**Calculated maximum zone-centre phonon frequency without LO shift and longitudinal speed of sound of crystals that contain nitrogen**

Listed are 6 crystals that contain nitrogen with their maximum zone-centre phonon frequency without LO shift and longitudinal speed of sound, each calculated with vdW-DF-C09 in SIESTA.

```
crystal               max. phonon at Γ, no LO shift (cm⁻¹)  longitudinal speed of sound (km/s)
HfNF (half-Heusler)                                 538.37                                5.16
Al2PN (R3m)                                         633.08                                8.28
LiZnN (half-Heusler)                                531.24                                8.01
Ni2CN (P4/mmm)                                      266.46                                7.41
MgGeN2 (R-3m)                                       660.38                                8.59
Ti3NbN4 (Pm-3m)                                     592.58                                9.61
```

A higher maximum zone-centre phonon frequency without LO shift mostly goes with a higher longitudinal speed of sound. An exception is HfNF: its maximum zone-centre phonon frequency without LO shift is higher than that of LiZnN (538.37 cm⁻¹ against 531.24 cm⁻¹), yet its longitudinal speed of sound is lower (5.16 km/s against 8.01 km/s). Although the maximum zone-centre phonon frequency without LO shift of HfNF (538.37 cm⁻¹) is close to that of LiZnN (531.24 cm⁻¹), their longitudinal speed of sound differs clearly: 5.16 km/s against 8.01 km/s. The maximum zone-centre phonon frequency without LO shift of MgGeN2, 660.38 cm⁻¹, is the highest in the table, and that of Ni2CN, 266.46 cm⁻¹, is the lowest.